Calculated values: band gaps of crystals of space group Cc

The table lists the calculated band gaps of 15 crystals of space group Cc, obtained with HSE06@PBE in GPAW. The structures had been relaxed with PBE before these calculations. The mean atomic mass follows from the formula and is not a calculated result.

| crystal | mean atomic mass (u) | band gap (eV) |
|---|---|---|
| BiSbTe3 | 143 | 0.51 |
| Cs3La3Si2I4 | 115 | 1.06 |
| Au2SnS3 | 101 | 2.04 |
| Cs3La3Si2Br4 | 99 | 1.20 |
| Ga2Te2S | 85 | 1.46 |
| Cs3La3Si2Cl4 | 84 | 1.29 |
| GeSe4C | 67 | 2.00 |
| GaIn2P3 | 65 | 1.48 |
| Ga3P2N | 48 | 1.72 |
| Ge2SnN4 | 46 | 1.83 |
| NbSbO5 | 42 | 3.78 |
| Al2GaP3 | 36 | 2.36 |
| SbPO5 | 33 | 3.08 |
| SiGeO4 | 27 | 6.20 |
| GaP3O9 | 24 | 6.77 |

Where the mean atomic mass is higher, the band gap is mostly smaller. One exception is Au2SnS3, whose mean atomic mass (101 u) is higher than that of GaIn2P3 (65 u) while its band gap (2.04 eV) is larger than that of GaIn2P3 (1.48 eV). For Cs3La3Si2Cl4 1.29 eV, Cs3La3Si2Br4 1.20 eV, Cs3La3Si2I4 1.06 eV, where only one element changes down a group, each step decreases the band gap.